# Calculated substitution energy, change in volume per atom and distance to the site's neighbours of iron-doped crystals

This table holds 13 iron-doped crystals. Each row gives the substitution energy, change in volume per atom and distance to the site's neighbours, calculated with PBEsol in VASP.

```
crystal    crystal structure                      defect  substitution energy (eV)  change in volume (%)  mean distance to neighbours (Å)
Mg2Zn3O5                  Cm  Fe-doped, cell of 30 atoms                       1.5                  0.35                           1.9631
Al6Ga                   R-3m  Fe-doped, cell of 28 atoms                      -0.2                 -2.78                           2.7666
CoNi2Si6                Immm  Fe-doped, cell of 36 atoms                       0.1                 -0.04                           2.2933
MgZnCdO3                  Cm  Fe-doped, cell of 36 atoms                       1.0                  0.32                           1.9172
Pd                       fcc  Fe-doped, cell of 27 atoms                       1.0                 -1.00                           2.6940
NiSe               NiAs type  Fe-doped, cell of 32 atoms                       0.4                 -0.11                           2.4722
BaSrTi2O6               I4mm  Fe-doped, cell of 30 atoms                       6.4                 -2.19                           1.9141
AlB2                  P6/mmm  Fe-doped, cell of 24 atoms                      -0.2                 -2.55                           2.3322
Zr2HfTiO8                I-4  Fe-doped, cell of 48 atoms                       7.3                 -0.24                           1.7748
HfSn3O8                 Pmmm  Fe-doped, cell of 24 atoms                       2.5                 -2.91                           1.9325
Cr2CuSe4              spinel  Fe-doped, cell of 28 atoms                       0.8                  0.74                           2.3344
RuSb2                   Pnnm  Fe-doped, cell of 24 atoms                       0.6                 -0.92                           2.5778
AlGaAsN                 P3m1  Fe-doped, cell of 32 atoms                       0.3                 -2.73                           2.2195
```

Crystals with a larger distance to the site's neighbours mostly have a lower substitution energy. An exception is Fe-doped Pd against Fe-doped CoNi2Si6. Its distance to the site's neighbours is larger (2.6940 Å against 2.2933 Å), yet its substitution energy is higher (1.0 eV against 0.1 eV). Group the crystals. Those that contain oxygen (5 of them) average 3.7 eV in substitution energy. The remaining ones average 0.3 eV. Fe-doped MgZnCdO3 and Fe-doped BaSrTi2O6 have nearly the same distance to the site's neighbours, 1.9172 Å and 1.9141 Å. Their substitution energy differs clearly: 1.0 eV against 6.4 eV.

Here the defects are neutral. We give their energies for atoms exchanged with the pure elements.